## Computed values of distance to the site's neighbours, density of states near the Fermi level and change in volume per atom across point defects in crystals that contain cobalt

Listed below are 11 point defects in crystals that contain cobalt together with their distance to the site's neighbours, density of states near the Fermi level and change in volume per atom. Each value is the result of an r2SCAN calculation performed in VASP.

\begin{tabular}{lrrrrr}
\hline
crystal & crystal structure & defect & mean distance to neighbours (Å) & DOS within 0.4 eV of the Fermi level (states/eV per atom) & change in volume (\%) \\
\hline
Al4CoNi3 & Pmmm & 16.7\% Ag & 2.5669 & 0.41 & 5.150 \\
NbCo2 & cubic Laves & Mo-doped, cell of 24 atoms & 2.7694 & 1.46 & -0.558 \\
Al3CoNiRu & P3m1 & Pb-doped, cell of 36 atoms & 2.7616 & 0.47 & 2.603 \\
Al7Co & P2/m & 7.14\% Ge & 2.8353 & 0.41 & 0.389 \\
Cs2CoF6 & Fm-3m & Ni-doped, cell of 36 atoms & 1.7887 & 0.09 & -0.361 \\
Co7Rh3 & P3m1 & 4.76\% Fe & 2.5382 & 0.95 & 0.230 \\
CoNi2PtSi4 & P2\_1/m & 12.5\% Zn & 2.5397 & 0.30 & 0.642 \\
CoNiPt2Si2 & R3m & 12.5\% Zn & 2.4442 & 0.55 & 0.451 \\
ZrInFeCo & F-43m & 25\% Ta & 2.6154 & 0.68 & -1.531 \\
Co3NiSi4 & R3 & 12.5\% Al & 2.5493 & 0.28 & 1.122 \\
CsCo2As2 & I4/mmm & Ni-doped, cell of 25 atoms & 2.3230 & 0.59 & 0.539 \\
\hline
\end{tabular}

- The distance to the site's neighbours ranges from 1.7887 Å for Ni-doped Cs2CoF6 to 2.8353 Å for Al7Co with 7.14% Ge.
- The distance to the site's neighbours and the density of states near the Fermi level do not appear to be related in any systematic way here.
- With a distance to the site's neighbours of 2.5382 Å, Co7Rh3 with 4.76% Fe is close to CoNi2PtSi4 with 12.5% Zn (2.5397 Å). Their densities of states near the Fermi level, however, are clearly different: 0.95 states/eV per atom for Co7Rh3 with 4.76% Fe and 0.30 states/eV per atom for CoNi2PtSi4 with 12.5% Zn.